# Table of band gaps for crystals that contain oxygen

Below are 18 crystals that contain oxygen with their band gaps. The values come from PBE0@PBE calculations in GPAW. Before these calculations, the structures were relaxed with PBE. Unlike the other columns, the mean atomic mass comes directly from the formula.

```
crystal         structure  mean atomic mass (u)  band gap (eV)
ZnSnO3                R3c                  46.4            3.5
K2ZrAlBO6             R3m                  27.6            5.9
Li2ZrMoO6              R3                  29.7            5.2
HfSiO4               R-3m                  45.1            6.2
ZnGeO2               R-3m                  42.5            2.1
Li3Al2GaO6           P31m                  20.0            3.8
Mg2ZnCdO4          P4/mmm                  36.3            2.9
AlGaO3                R3c                  28.9            6.0
Nb2O5                Pbam                  38.0            5.1
Zn3AlGa2In3O12         Cm                  42.8            3.9
Sr4HfO6              R-3c                  56.8            6.1
CaAgOF             P4/nmm                  45.7            2.2
GaInO3                R32                  46.5            3.6
BaCaYPO6            F-43m                  39.3            7.1
SiGeN2O              P2_1                  28.9            5.9
SiGeSn2O8              C2                  38.8            5.1
KLaMgMoO6           F-43m                  39.4            4.5
BaZnO2             P3_121                  58.7            4.6
```

The mean atomic mass and the band gap appear unrelated for these crystals.